Table of Young's modulus, volume per atom and minimum optical phonon frequency: crystals of three elements

Listed below are 12 crystals of three elements together with their Young's modulus, volume per atom and minimum optical phonon frequency. The values come from PET-MAD-S 1.6 calculations performed in UPET 0.3.1.

```
crystal   structure  Young's modulus (GPa)  volume per atom (Å³)  min. optical phonon at Γ (cm⁻¹)
Rb3BrCl2      P-6m2                      8                37.659                               39
InAuSn3          Cc                     45                25.189                               36
In2PN          P3m1                     95                20.275                               69
TaNbSi2      P4/mmm                    152                16.708                             -101
Ta2SiC         R-3m                    216                13.733                              125
Nb6CN2         P312                    219                13.708                              109
MgTiO3          R-3                    233                10.222                              228
Ti2SiN     P6_3/mmc                    258                12.403                              123
HfWC           P3m1                    287                13.847                              107
Sc5InN6      P4/mmm                    356                11.498                              109
W3Si5Ge        Imm2                    391                13.613                              132
ScAl3N4       Pm-3m                    477                 9.141                              275
```

- In general, the volume per atom falls as the minimum optical phonon frequency rises, though not in every case.
- One departure concerns Ta2SiC and Sc5InN6. The minimum optical phonon frequency is 125 cm⁻¹ for Ta2SiC and 109 cm⁻¹ for Sc5InN6, while the volume per atom is 13.733 Å³ and 11.498 Å³ respectively, so the volume per atom of Ta2SiC is larger despite the higher minimum optical phonon frequency.
- Among the crystals listed, ScAl3N4 has the highest minimum optical phonon frequency, at 275 cm⁻¹, while TaNbSi2 has the lowest, at -101 cm⁻¹.

In the table of phonon frequencies, negative values denote imaginary frequencies. Where these appear, the structure is not stable in the form given.